## Crystals that contain germanium, computed density, maximum zone-centre phonon frequency without LO shift and volume per atom

The table lists the density, maximum zone-centre phonon frequency without LO shift and volume per atom of 10 crystals that contain germanium, calculated with PBEsol in GPAW 26.7.0.

| crystal | structure | density (g/cm³) | max. phonon at Γ, no LO shift (cm⁻¹) | volume per atom (Å³) |
|---|---|---|---|---|
| Ge3Sn | P3m1 | 5.44 | 269 | 25.705 |
| CaGe | Cmcm | 3.87 | 223 | 24.169 |
| Si3Ge | C2/m | 3.14 | 499 | 20.761 |
| Si5Ge | P2/m | 2.87 | 503 | 20.550 |
| CaMgHfGe2 | Cmmm | 6.35 | 288 | 20.301 |
| VGaGe2 | P3m1 | 5.81 | 300 | 19.015 |
| Ti2SiGe | P-6m2 | 4.82 | 410 | 16.930 |
| W6Si2Ge | P-62m | 15.42 | 383 | 14.742 |
| GeC | P3m1 | 5.86 | 783 | 11.992 |
| PbGeO3 | cubic perovskite | 9.58 | 586 | 11.359 |

Where the maximum zone-centre phonon frequency without LO shift is higher, the volume per atom is usually smaller. Si3Ge has a higher maximum zone-centre phonon frequency without LO shift than VGaGe2 (499 cm⁻¹ against 300 cm⁻¹). Its volume per atom is nevertheless larger: 20.761 Å³ against 19.015 Å³.

Likewise, Si5Ge has a higher maximum zone-centre phonon frequency without LO shift than W6Si2Ge (503 cm⁻¹, 383 cm⁻¹), and still its volume per atom of 20.550 Å³ is larger than the 14.742 Å³ found for W6Si2Ge. For Ge3Sn the volume per atom is 25.705 Å³, the largest volume per atom listed. For PbGeO3 it is 11.359 Å³, the smallest volume per atom listed.